I computed minimum direct gap, lattice parameter a and density for 7 crystals of space group I-42d with PBEsol+D3(BJ), using SIESTA. The results are in the table.

```
crystal  minimum direct gap (eV)  a (Å)  density (g/cm³)
GaCuTe2                    0.516   5.95             6.13
MgHgS2                     1.480   5.67             5.11
SnS2                       1.377   5.30             4.10
ZnGeP2                     1.297   5.42             4.23
MgHgTe2                    1.019   6.39             6.01
GaCuS2                     1.200   5.25             4.55
SiS2                       2.387   5.20             2.54
```

The lattice parameter a is largest for MgHgTe2, with 6.39 Å, and smallest for SiS2, with 5.20 Å. Where the lattice parameter a is larger, the density is mostly higher as well.

SnS2 and GaCuS2 go against this. SnS2 has the larger lattice parameter a (5.30 Å against 5.25 Å), yet its density is lower: 4.10 g/cm³ against 4.55 g/cm³. 4 crystals contain sulfur. Their lattice parameter a averages 5.36 Å, against 5.92 Å for the remaining ones.